## Calculated volume per atom and band gap of crystals with the cubic perovskite structure

This table gives the volume per atom and band gap of 12 crystals with the cubic perovskite structure. The figures were calculated, using WC within ABINIT. Bear in mind that the mean atomic mass is a property of the formula alone and not an output of the calculations.

```
crystal  volume per atom (Å³)  band gap (eV)  mean atomic mass (u)
KMgF3                  12.784            7.1                    24
SrZrO3                 14.082            3.3                    45
KTaO3                  12.702            2.1                    54
SrTiO3                 11.808            1.8                    37
BaTiO3                 12.631            1.7                    47
AlBiO3                 10.594            1.5                    57
CsPbBr3                41.080            1.5                   116
TiSnO3                 11.866            1.0                    43
CsGeI3                 40.652            0.3                   117
RbGeI3                 40.320            0.3                   108
KGeI3                  40.018            0.3                    98
CsHgBr3                34.050            0.0                   115
```

As a general trend, a crystal with a higher mean atomic mass tends to have a smaller band gap. One case running against this is KTaO3, whose mean atomic mass (54 u) exceeds that of TiSnO3 (43 u) while its band gap (2.1 eV) is larger than that of TiSnO3 (1.0 eV). Of the crystals listed, KMgF3 has the largest band gap (7.1 eV) and CsHgBr3 the smallest (0.0 eV).